## Computed maximum gap near the Fermi level and substitution energy of germanium-doped crystals

This table lists the maximum gap near the Fermi level and substitution energy of 9 germanium-doped crystals. All values were calculated with PBEsol in Quantum ESPRESSO.

| crystal | crystal structure | defect | max. gap near the Fermi level (eV) | substitution energy (eV) |
|---|---|---|---|---|
| Al2SiO5 | Pnnm | Ge-doped, cell of 32 atoms | 2.662 | 5.590 |
| AlBN2 | P3m1 | Ge-doped, cell of 36 atoms | 3.477 | 4.783 |
| GaHO2 | Pmn2_1 | Ge-doped, cell of 32 atoms | 2.673 | 2.444 |
| BP | wurtzite | Ge-doped, cell of 36 atoms | 0.653 | 2.006 |
| Al3Sb2P | I-4m2 | Ge-doped, cell of 30 atoms | 0.800 | 1.469 |
| GaIn2P3 | I-4m2 | Ge-doped, −1% biaxial strain in the (001) plane, cell of 30 atoms | 0.538 | 1.459 |
| AlIn3O6 | R3 | Ge-doped, cell of 40 atoms | 1.567 | 1.317 |
| Ga3As2P | Cm | Ge-doped, cell of 24 atoms | 0.523 | 1.090 |
| RuSi | P2_13 | Ge-doped, cell of 32 atoms | 0.214 | 0.866 |

Of all crystals here, Ge-doped AlBN2 has the largest maximum gap near the Fermi level: 3.477 eV. Ge-doped RuSi has the smallest maximum gap near the Fermi level: 0.214 eV. Compare the substitution energy with the maximum gap near the Fermi level. On the whole, a higher substitution energy comes with a larger maximum gap near the Fermi level. The tendency does not always hold. For Ge-doped BP the substitution energy is 2.006 eV, for Ge-doped AlIn3O6 it is 1.317 eV. The maximum gap near the Fermi level of Ge-doped BP is 0.653 eV, which is smaller than the 1.567 eV of Ge-doped AlIn3O6. The 4 crystals that contain phosphorus have a mean maximum gap near the Fermi level of 0.629 eV. For the others the mean is 2.119 eV. A note on the defects: they carry no charge, and their energies assume atoms are exchanged with the pure elements.